# Ionisation energy, band gap, mean nearest-neighbour distance and electron affinity in a set of films with (001) faces

This table covers 8 films with (001) faces. For each crystal it gives the ionisation energy, band gap, mean nearest-neighbour distance and electron affinity. The values come from calculations with PBE+D3(BJ), run in VASP 6.6.1.

```
crystal,crystal structure,film,ionisation energy (eV),band gap (eV),mean nearest-neighbour distance (Å),electron affinity (eV)
GeO2(001),rutile,7.3 Å,7.014,0.460,1.86,6.55
KNa2I3(001),–,"10 Å, Na at the surface",6.138,3.482,3.30,2.66
KI(001),–,"10 Å, K at the surface",5.678,4.036,3.49,1.64
Rb2KI3(001),–,"10 Å, Rb at the surface",5.393,3.991,3.50,1.40
MgO(001),rock salt,12.6 Å,5.255,3.724,2.10,1.53
Cs2KI3(001),–,"10 Å, Cs at the surface",4.474,3.523,3.50,0.95
SrS(001),–,"9 Å, Sr at the surface",4.470,2.483,2.96,1.99
SrPb2S3(001),–,"9 Å, Pb at the surface",4.351,1.093,2.91,3.26
```

The table shows a tendency. The electron affinity mostly falls as the mean nearest-neighbour distance grows. KNa2I3(001) and MgO(001) go against this tendency. The mean nearest-neighbour distance of KNa2I3(001) is larger, at 3.30 Å against 2.10 Å. Yet its electron affinity is larger, at 2.66 eV against 1.53 eV.